The table below lists the density, transverse speed of sound, volume per atom and bulk modulus of 18 crystals of four elements, all calculated with EAM in LAMMPS.

| crystal | density (g/cm³) | transverse speed of sound (km/s) | volume per atom (Å³) | bulk modulus (GPa) |
|---|---|---|---|---|
| Fe2Ni2PdPt3 (Pmm2) | 14.94 | 1.9 | 12.791 | 204 |
| CoNiCuPt (P4mm) | 13.06 | 2.1 | 11.960 | 167 |
| CoNi2PdPt (Pc) | 12.64 | 2.1 | 12.551 | 190 |
| CoNi12PdPt2 (Fmm2) | 11.44 | 2.4 | 11.433 | 185 |
| Fe2Ni4PdPt (Pm) | 11.29 | 2.2 | 11.918 | 164 |
| CoNi5CuPt (I2_12_12_1) | 11.27 | 2.5 | 11.254 | 189 |
| FeNiCu5Pt (Amm2) | 11.15 | 2.2 | 11.684 | 137 |
| Co4NiCu2Pt (P2/m) | 11.08 | 2.3 | 11.547 | 170 |
| Co2Ni6Pd3Pt (Pmm2) | 11.08 | 2.3 | 12.298 | 177 |
| TiCoPtMo (F-43m) | 11.00 | 1.9 | 15.011 | 167 |
| Fe2Co2Ni3Pt (Pmm2) | 10.95 | 2.3 | 11.387 | 174 |
| Co2Ni8PdPt (Pm) | 10.69 | 2.5 | 11.504 | 185 |
| Fe3CoNi4Pd4 (Pmm2) | 9.72 | 2.3 | 12.630 | 156 |
| CoNiCuPd (Pmm2) | 9.67 | 2.2 | 12.351 | 144 |
| FeNiCuPd (Pmm2) | 9.44 | 2.1 | 12.505 | 141 |
| Fe2Co3Ni2Pd (Pmm2) | 9.05 | 2.4 | 11.750 | 157 |
| Fe4Co2NiPd (Pmma) | 8.79 | 2.2 | 11.959 | 145 |
| FeCoNiCu (Pmm2) | 8.62 | 2.5 | 11.416 | 140 |

- The highest bulk modulus belongs to Fe2Ni2PdPt3 (204 GPa), the lowest bulk modulus to FeNiCu5Pt (137 GPa).
- If you compare two crystals from the table, the one with the higher bulk modulus usually also has the higher density.
- An example that breaks the trend is Co2Ni8PdPt, which has a higher bulk modulus than Fe2Ni4PdPt (185 GPa and 164 GPa) but a density that is lower (10.69 g/cm³ and 11.29 g/cm³).
- For the 12 crystals that contain platinum, the bulk modulus averages 176 GPa, compared with 147 GPa for all the others.

Calculations of this kind do not tell us whether all of these crystals can actually be made. Some of them exist only on paper.